The table below lists the volume per atom and transverse speed of sound of 13 crystals that contain aluminium, as calculated with AM05 in SIESTA. The column of mean atomic mass is given for reference and follows from the formula alone.

```
crystal                volume per atom (Å³)  transverse speed of sound (km/s)  mean atomic mass (u)
AlGaIn2Sb4 (P-42m)                    32.30                             2.145                101.67
AlGaIn2As4 (P-42m)                    25.97                             2.583                 78.25
AlIn2Cu3O6 (C2/m)                     12.59                             2.643                 45.27
AlSb (wurtzite)                       29.68                             2.659                 74.37
LiAlSn (half-Heusler)                 21.98                             2.992                 50.88
Al5AuS8 (F-43m)                       18.49                             3.069                 42.03
AlNi (R-3m)                           12.18                             3.480                 42.84
AlRh (CsCl type)                      13.16                             3.535                 64.95
LiAlGe (half-Heusler)                 17.89                             4.025                 35.52
YAlN2 (R-3m)                          11.36                             4.523                 35.98
LiAl (Fd-3m)                          15.84                             4.685                 16.96
LiAlSi (half-Heusler)                 17.29                             5.321                 20.67
ScAlN2 (R-3m)                          9.78                             6.260                 24.99
```

The transverse speeds of sound roughly run against the mean atomic masses, with the lower transverse speeds of sound found mostly among the crystals of higher mean atomic mass. Compare AlRh and AlIn2Cu3O6: the mean atomic mass is higher for AlRh (64.95 u against 45.27 u), whereas the transverse speed of sound of AlRh is higher (3.535 km/s against 2.643 km/s). This does not follow the tendency. Similarly, the results for ScAlN2 and LiAl do not fit the tendency. With 24.99 u and 16.96 u, respectively, the mean atomic mass is higher for ScAlN2, but the transverse speed of sound of ScAlN2, 6.260 km/s, is higher than that of LiAl, 4.685 km/s. Of the crystals listed, ScAlN2 has the highest transverse speed of sound, 6.260 km/s, and AlGaIn2Sb4 has the lowest transverse speed of sound, 2.145 km/s. Averaged over the 3 crystals that contain indium, the transverse speed of sound is 2.457 km/s. For the remaining crystals the mean is 4.055 km/s. A steady decrease of the transverse speed of sound is observed on going down the group in LiAlSi 5.321 km/s, LiAlGe 4.025 km/s, LiAlSn 2.992 km/s.